Crystals of space group Pm that contain boron and their volume per atom, density and lattice parameter b

Here we collect 10 crystals of space group Pm that contain boron. For each one the table gives the volume per atom, density and lattice parameter b, calculated with PBE using Quantum ESPRESSO 7.5.

```
crystal      volume per atom (Å³)  density (g/cm³)   b (Å)
YAl2BN4                      12.3              3.5  3.3766
AlGaB2N4                      8.6              4.2  2.8851
Al2InBN4                     10.7              4.6  3.1316
Ti3VB4                       10.2              4.8  3.0223
Ga2B2Sb2AsP                  20.4              5.2  3.7866
Nb3VB4                       10.9              7.1  3.1281
Cr3FeCoMoB4                   9.2              7.4  3.0473
CrFeCoMo3B4                  10.0              8.2  3.1454
Hf3VB4                       12.1             10.8  3.1532
Ta3VB4                       10.9             12.2  3.1239
```

Among these crystals, Ga2B2Sb2AsP has the largest lattice parameter b (3.7866 Å) and AlGaB2N4 the smallest (2.8851 Å). Crystals with a larger volume per atom tend to have a larger lattice parameter b as well, though not in every case. Compare Ta3VB4 with CrFeCoMo3B4: Ta3VB4 has a larger volume per atom (10.9 Å³ versus 10.0 Å³), and still its lattice parameter b of 3.1239 Å is smaller than the 3.1454 Å of CrFeCoMo3B4.